## Calculated ionisation energy, electron affinity and band gap of films with (110) faces

The table lists the ionisation energy, electron affinity and band gap of 6 films with (110) faces, calculated with PBE+D3 in GPAW. Before these calculations, the structures had been relaxed with r2SCAN.

| crystal | crystal structure | film | ionisation energy (eV) | electron affinity (eV) | band gap (eV) |
|---|---|---|---|---|---|
| AlN(110) | zinc blende | 15.5 Å | 5.6 | 2.80 | 2.81 |
| SiGeO4(110) | C222_1 | 14.9 Å | 8.2 | 3.87 | 4.31 |
| AgGaS2(110) | I-42d | 6.1 Å | 6.0 | 3.96 | 2.00 |
| SiO2(110) | rutile | 8.9 Å | 7.6 | 4.01 | 3.58 |
| InAs(110) | zinc blende | 12.9 Å | 4.7 | 4.12 | 0.63 |
| MgSnAs2(110) | I-42d | 6.5 Å | 5.1 | 4.57 | 0.51 |

The largest and smallest values of the band gap are those of SiGeO4(110) (4.31 eV) and MgSnAs2(110) (0.51 eV). In general, the band gap is larger where the ionisation energy is higher. Although AgGaS2(110) has a higher ionisation energy than AlN(110) (6.0 eV and 5.6 eV), its band gap of 2.00 eV is smaller than the 2.81 eV of AlN(110).